**Results for crystals of space group R-3m: elastic constant C12, elastic constant C33 and volume per atom**

For 8 crystals of space group R-3m, I calculated the elastic constant C12, elastic constant C33 and volume per atom with PBEsol in VASP 6.6.1, and the results are in the table below.

| crystal | C12 (GPa) | C33 (GPa) | volume per atom (Å³) |
|---|---|---|---|
| Ca2N | 30 | 56.4 | 23.246 |
| CsNaF2 | 25 | 57.1 | 18.834 |
| SrPbSe2 | 25 | 75.0 | 29.351 |
| NaInF4 | 67 | 80.5 | 12.804 |
| Cu7AgO4 | 133 | 107.8 | 13.168 |
| Al3Ag | 64 | 139.1 | 16.262 |
| CuBiO2 | 71 | 201.6 | 17.084 |
| KCoO2 | 85 | 252.9 | 10.862 |

On average, the elastic constant C12 is 96 GPa for the 3 crystals that contain oxygen and 42 GPa for the others. Where the elastic constant C12 is higher, the volume per atom tends to be smaller. Against this, Ca2N has a higher elastic constant C12 than CsNaF2 (30 GPa against 25 GPa), while its volume per atom is larger: 23.246 Å³ against 18.834 Å³.